**Crystals of space group R-3m that contain palladium compared by density of states near the Fermi level and volume per atom**

Each of the 12 crystals of space group R-3m that contain palladium in the table has its density of states near the Fermi level and volume per atom listed, as calculated with PBEsol in Quantum ESPRESSO.

```
crystal,DOS within 0.2 eV of the Fermi level (states/eV per atom),volume per atom (Å³)
CoPdO2,0.17,10.1
LiAl2HgPd4,0.36,14.6
Zn4AgPd3,0.37,14.4
LiAl2AgPd4,0.39,14.1
LaPd2Si,0.53,19.6
AuPd,0.65,15.7
CoPd,1.08,12.8
Co2Ni2Pd,1.21,11.4
PdIr,1.24,14.3
NiPd,1.58,12.8
PdPt3,1.80,14.9
Pd,2.30,14.7
```

No crystal here exceeds the volume per atom of LaPd2Si, which is 19.6 Å³, and none falls below that of CoPdO2, which is 10.1 Å³. Knowing the volume per atom of a crystal in this table tells little about its density of states near the Fermi level.